The following table gives volume per atom and band gap for 7 crystals that contain sulfur, as calculated by VASP 6.6.1 at the PBEsol level.

| crystal | volume per atom (Å³) | band gap (eV) |
|---|---|---|
| HfTiS4 (P-4m2) | 18.620 | 0.2 |
| ZnCdSeS (I2_12_12_1) | 23.466 | 1.0 |
| Zn2SeS (C2/m) | 17.104 | 0.0 |
| CaZrAu2S4 (Pc) | 22.078 | 1.2 |
| In2S3 (Imm2) | 25.640 | 0.7 |
| GaIn2S3 (P-3m1) | 20.695 | 0.0 |
| TiCu4GeS6 (Cm) | 17.978 | 0.2 |

In most cases, the larger the band gap, the larger the volume per atom. The tendency does not hold for CaZrAu2S4 compared with In2S3. Although CaZrAu2S4 has the larger band gap (1.2 eV, against 0.7 eV for In2S3), its volume per atom of 22.078 Å³ is smaller than the 25.640 Å³ of In2S3. Likewise, TiCu4GeS6 (band gap 0.2 eV, volume per atom 17.978 Å³) and GaIn2S3 (band gap 0.0 eV, volume per atom 20.695 Å³) do not follow the tendency: TiCu4GeS6 has the larger band gap, but its volume per atom is smaller. Band gaps from PBEsol generally underestimate measured values. Whether each crystal can be synthesised is not determined by calculations of this kind, and some of them are hypothetical.